# Data on formation energy and density of states near the Fermi level for crystals that contain silicon

The table lists formation energy and density of states near the Fermi level for 10 crystals that contain silicon, calculated with LAK in VASP.

| crystal | structure | formation energy (eV/atom) | DOS within 0.2 eV of the Fermi level (states/eV per atom) |
|---|---|---|---|
| LaRu2Si2 | I4/mmm | -0.9355 | 0.41 |
| ZrTa3Si4 | Pm | -0.4938 | 0.45 |
| BaMgSi | P4/nmm | -0.3996 | 0.08 |
| TiVSi2 | Cmmm | -0.3321 | 0.60 |
| ZrNiSi2 | P4/mmm | -0.3180 | 0.47 |
| HfTiWSi6 | P2 | -0.3040 | 0.23 |
| Si5Sn3 | P3m1 | 0.2755 | 0.15 |
| Si3Ge2C | P3m1 | 0.3896 | 0.05 |
| SiSn2C | P-4m2 | 0.6981 | 0.04 |
| Si2Sn | antifluorite | 1.1125 | 0.49 |

A relation between formation energy and density of states near the Fermi level cannot be made out from these values. Of all entries, TiVSi2 has the highest density of states near the Fermi level, 0.60 states/eV per atom, and SiSn2C the lowest density of states near the Fermi level, 0.04 states/eV per atom.